# Computed density, mean nearest-neighbour distance and density of states near the Fermi level for a set of crystals that contain antimony

Here we compare 11 crystals that contain antimony in terms of their density, mean nearest-neighbour distance and density of states near the Fermi level. The values were computed with PBE, using Quantum ESPRESSO. Unlike the other columns, the mean atomic mass is not calculated but read off from the formula.

| crystal | density (g/cm³) | mean nearest-neighbour distance (Å) | DOS within 0.2 eV of the Fermi level (states/eV per atom) | mean atomic mass (u) |
|---|---|---|---|---|
| Ga3Sb2P (P3m1) | 5.0 | 2.543 | 0.1 | 81 |
| GaBSb2 (R3m) | 5.6 | 2.401 | 0.1 | 81 |
| AlSb2AsP2 (P3m1) | 3.7 | 2.526 | 0.1 | 68 |
| CdHgSbCl (P3m1) | 5.4 | 2.739 | 0.2 | 118 |
| Na2AgSbO4 (P-6m2) | 4.5 | 2.119 | 0.2 | 42 |
| B2SbN (P3m1) | 5.4 | 1.794 | 0.2 | 39 |
| BiSbS3 (Immm) | 5.5 | 2.649 | 0.3 | 85 |
| CaSb2 (P2_1/m) | 5.5 | 3.107 | 0.3 | 95 |
| Mn2FeCuSb2 (R3m) | 7.4 | 2.538 | 0.4 | 79 |
| Mn2PbSb (P-6m2) | 8.5 | 2.780 | 0.5 | 110 |
| MnCoSb (half-Heusler) | 7.9 | 2.524 | 0.6 | 79 |

- The mean atomic mass and the mean nearest-neighbour distance broadly go together: where the mean atomic mass is higher, the mean nearest-neighbour distance is usually larger as well.
- One exception is GaBSb2: its mean atomic mass of 81 u is higher than that of AlSb2AsP2 (68 u), but its mean nearest-neighbour distance, 2.401 Å, is smaller than the 2.526 Å of AlSb2AsP2.
- The pair of CdHgSbCl and CaSb2 also runs against the trend. The mean atomic mass of CdHgSbCl is higher, at 118 u compared with 95 u for CaSb2, but its mean nearest-neighbour distance of 2.739 Å is smaller than the 3.107 Å found for CaSb2.
- Of the crystals in the table, CaSb2 has the largest mean nearest-neighbour distance, at 3.107 Å, and B2SbN the smallest, at 1.794 Å.